For 9 point defects in crystals that contain arsenic, distance to the site's neighbours and change in volume per atom were computed at the PET-OMat-S+D3(BJ) level using UPET and are summarized in the table.

```json
[
  {"crystal": "GaAs", "crystal structure": "wurtzite", "defect": "25% C", "mean distance to neighbours (Å)": 2.15, "change in volume (%)": -13.0},
  {"crystal": "Al2Ga2SbAs3", "crystal structure": "C2", "defect": "P-doped, cell of 32 atoms", "mean distance to neighbours (Å)": 2.38, "change in volume (%)": -0.8},
  {"crystal": "Sb2AsS2", "crystal structure": "C2/m", "defect": "Al-doped, cell of 30 atoms", "mean distance to neighbours (Å)": 2.49, "change in volume (%)": -0.9},
  {"crystal": "GaInAs2", "crystal structure": "P-4m2", "defect": "25% Ge, +1.5% biaxial strain in the (001) plane", "mean distance to neighbours (Å)": 2.55, "change in volume (%)": 0.5},
  {"crystal": "AlIn5As6", "crystal structure": "Cm", "defect": "Mg-doped, cell of 48 atoms", "mean distance to neighbours (Å)": 2.57, "change in volume (%)": -0.4},
  {"crystal": "Al3InAs4", "crystal structure": "P-43m", "defect": "Mg-doped, cell of 32 atoms", "mean distance to neighbours (Å)": 2.57, "change in volume (%)": 1.0},
  {"crystal": "Al3As2P", "crystal structure": "P3m1", "defect": "Sn-doped, cell of 36 atoms", "mean distance to neighbours (Å)": 2.61, "change in volume (%)": 1.2},
  {"crystal": "GaIn7As8", "crystal structure": "Pm", "defect": "7.14% Sn", "mean distance to neighbours (Å)": 2.65, "change in volume (%)": 0.4},
  {"crystal": "KMgAs", "crystal structure": "P4/nmm", "defect": "Bi-doped, cell of 24 atoms", "mean distance to neighbours (Å)": 2.92, "change in volume (%)": 3.9}
]
```

The distance to the site's neighbours of Bi-doped KMgAs, 2.92 Å, is the maximum of the set. The minimum, 2.15 Å, belongs to GaAs with 25% C. The data show a general trend of change in volume per atom rising with distance to the site's neighbours. For GaIn7As8 with 7.14% Sn and Mg-doped Al3InAs4 the trend does not hold: GaIn7As8 with 7.14% Sn has the larger distance to the site's neighbours (2.65 Å, 2.57 Å for Mg-doped Al3InAs4), and its change in volume per atom of 0.4 % is smaller than the 1.0 % of Mg-doped Al3InAs4.